Table of Young's modulus, mean nearest-neighbour distance and Poisson's ratio for crystals of space group P6_3mc that contain sulfur

I calculated Young's modulus, mean nearest-neighbour distance and Poisson's ratio for 6 crystals of space group P6_3mc that contain sulfur with rVV10, using the unnamed code. The results are collected in the table below.

```
crystal	Young's modulus (GPa)	mean nearest-neighbour distance (Å)	Poisson's ratio
ZrSeS	49.50	2.6314	0.274
GaInS2	44.01	2.4741	0.275
TiSeS	51.98	2.4830	0.277
In2SeS	35.76	2.6334	0.296
NiS2	60.66	2.2877	0.322
ZnPbS2	43.30	2.4861	0.342
```

As a rule, the mean nearest-neighbour distance is smaller where the Young's modulus is higher, though not in every case. An exception is ZrSeS: its Young's modulus (49.50 GPa) is higher than that of GaInS2 (44.01 GPa), yet its mean nearest-neighbour distance (2.6314 Å) is larger than that of GaInS2 (2.4741 Å). Of all the crystals, In2SeS has the largest mean nearest-neighbour distance, at 2.6334 Å, and NiS2 has the smallest, at 2.2877 Å.